### Density, volume per atom and minimum optical phonon frequency for a set of crystals of space group P-3m1

Shown below are 9 crystals of space group P-3m1 with their density, volume per atom and minimum optical phonon frequency. All values were calculated with PET-OMat-S using UPET 0.3.1.

```json
[
  {"crystal": "TiCrSb2", "density (g/cm³)": 6.7, "volume per atom (Å³)": 21.3, "min. optical phonon at Γ (cm⁻¹)": 131},
  {"crystal": "VCo2Si6", "density (g/cm³)": 4.5, "volume per atom (Å³)": 13.7, "min. optical phonon at Γ (cm⁻¹)": 121},
  {"crystal": "HfNbAlC", "density (g/cm³)": 8.2, "volume per atom (Å³)": 15.8, "min. optical phonon at Γ (cm⁻¹)": 64},
  {"crystal": "NaLiCu2Te2", "density (g/cm³)": 5.4, "volume per atom (Å³)": 21.3, "min. optical phonon at Γ (cm⁻¹)": 32},
  {"crystal": "SrAg2Te2", "density (g/cm³)": 6.2, "volume per atom (Å³)": 29.9, "min. optical phonon at Γ (cm⁻¹)": 31},
  {"crystal": "MnTl2CoCl6", "density (g/cm³)": 4.6, "volume per atom (Å³)": 26.6, "min. optical phonon at Γ (cm⁻¹)": -27},
  {"crystal": "Sn2PbS3", "density (g/cm³)": 5.8, "volume per atom (Å³)": 25.7, "min. optical phonon at Γ (cm⁻¹)": -30},
  {"crystal": "BaSr2Sn3O9", "density (g/cm³)": 6.3, "volume per atom (Å³)": 14.2, "min. optical phonon at Γ (cm⁻¹)": -125},
  {"crystal": "Ag3Bi2PS6", "density (g/cm³)": 6.4, "volume per atom (Å³)": 21.0, "min. optical phonon at Γ (cm⁻¹)": -247}
]
```

In this table, the volume per atom and the minimum optical phonon frequency show no clear relation to each other. The minimum optical phonon frequency ranges from -247 cm⁻¹ for Ag3Bi2PS6 to 131 cm⁻¹ for TiCrSb2. The volume per atom does not settle the minimum optical phonon frequency, as TiCrSb2 and Ag3Bi2PS6 show. Their volume per atom is close (21.3 Å³ against 21.0 Å³), while their minimum optical phonon frequency is 131 cm⁻¹ against -247 cm⁻¹. In the table of phonon frequencies, negative values stand for imaginary frequencies, which indicate that the structure is not stable in this form. Whether every one of these crystals can actually be made is not something these calculations reveal. Some are known only on paper.